# Computed mean nearest-neighbour distance and surface energy for films with (111) faces

This entry gives the calculated mean nearest-neighbour distance and surface energy for 18 films with (111) faces, obtained with MACE-MPA-0 in MACE.

| crystal | crystal structure | film | mean nearest-neighbour distance (Å) | surface energy (J/m²) |
|---|---|---|---|---|
| K(111) | bcc | 21.2 Å | 4.5715 | 0.1 |
| K2S(111) | antifluorite | 12.7 Å | 3.2472 | 0.2 |
| In(111) | bcc | 5.5 Å | 3.1832 | 0.4 |
| ScIn3(111) | Cu3Au type | 10.3 Å | 3.1207 | 0.6 |
| Ag(111) | fcc | 4.8 Å | 2.9401 | 0.7 |
| VAg3(111) | Cu3Au type | 7.2 Å | 2.8663 | 0.8 |
| PtSn2(111) | fluorite | 7.4 Å | 2.8196 | 0.5 |
| Ag3Pd(111) | Cu3Au type | 4.7 Å | 2.8185 | 0.8 |
| Mg2Ge(111) | antifluorite | 7.3 Å | 2.7308 | 0.7 |
| La2MnGa6(111) | Fm-3m | 5.1 Å | 2.6377 | 1.0 |
| PdRu3(111) | Cu3Au type | 13.1 Å | 2.6354 | 1.9 |
| Ti2Ni(111) | antifluorite | 16.9 Å | 2.4983 | 1.4 |
| Co3Au(111) | Cu3Au type | 8.4 Å | 2.4917 | 1.4 |
| Ni(111) | fcc | 10.0 Å | 2.4895 | 2.6 |
| Co3Cu(111) | Cu3Au type | 6.1 Å | 2.4736 | 1.9 |
| Ni3Pd(111) | Cu3Au type | 4.2 Å | 2.4708 | 1.6 |
| NiSi2(111) | fluorite | 12.4 Å | 2.3194 | 1.1 |
| CoSi2(111) | fluorite | 18.3 Å | 2.3104 | 1.5 |

The table shows a tendency for the mean nearest-neighbour distance to be smaller when the surface energy is higher. Compared with NiSi2(111), PdRu3(111) has a higher surface energy (1.9 J/m² against 1.1 J/m²) and still a mean nearest-neighbour distance that is larger (2.6354 Å against 2.3194 Å). The surface energy ranges from 0.1 J/m² for K(111) to 2.6 J/m² for Ni(111). Among the crystals that contain nickel, 4 in number, the surface energy averages 1.7 J/m². Among the rest it averages 0.9 J/m².